Each row holds one of 10 point defects in crystals that contain silicon, together with its distance to the site's neighbours, density of states near the Fermi level and change in volume per atom. The values come from PBE calculations run in VASP.

```
crystal     crystal structure                      defect  mean distance to neighbours (Å)  DOS within 0.4 eV of the Fermi level (states/eV per atom)  change in volume (%)
Pd4Si3Ge                   R3  Sn-doped, cell of 32 atoms                             2.92                                                      0.376                  1.51
Mo3Si                   Fm-3m  In-doped, cell of 32 atoms                             2.78                                                      0.780                  1.84
NbWSi4                   C2/m                    4.17% Ga                             2.69                                                      0.282                  0.59
TiPtSi2                Pmn2_1                    6.25% Ge                             2.63                                                      0.427                  0.51
PdPt2IrSi4                 Pm                      25% Al                             2.61                                                      0.243                  1.36
NiPtSi2                Pmc2_1                      25% Cu                             2.61                                                      0.318                  1.34
Co3Ni2Si10               Immm  Al-doped, cell of 30 atoms                             2.51                                                      0.269                  3.77
NiSi                     Pnma                    6.25% Fe                             2.48                                                      0.303                 -0.16
Si2GeC                   P3m1                    12.5% Ga                             2.34                                                      0.170                 -0.12
Si3GeSnC3                P3m1   P-doped, cell of 32 atoms                             1.83                                                      0.181                 -0.02
```

As a tendency, distance to the site's neighbours and density of states near the Fermi level rise together. Entries with a larger distance to the site's neighbours generally show a higher density of states near the Fermi level. Not every pair follows this. PdPt2IrSi4 with 25% Al has a larger distance to the site's neighbours than NiSi with 6.25% Fe, 2.61 Å against 2.48 Å, yet its density of states near the Fermi level is lower: 0.243 states/eV per atom against 0.303 states/eV per atom. The largest distance to the site's neighbours in the table belongs to Sn-doped Pd4Si3Ge, at 2.92 Å, and the smallest to P-doped Si3GeSnC3, at 1.83 Å.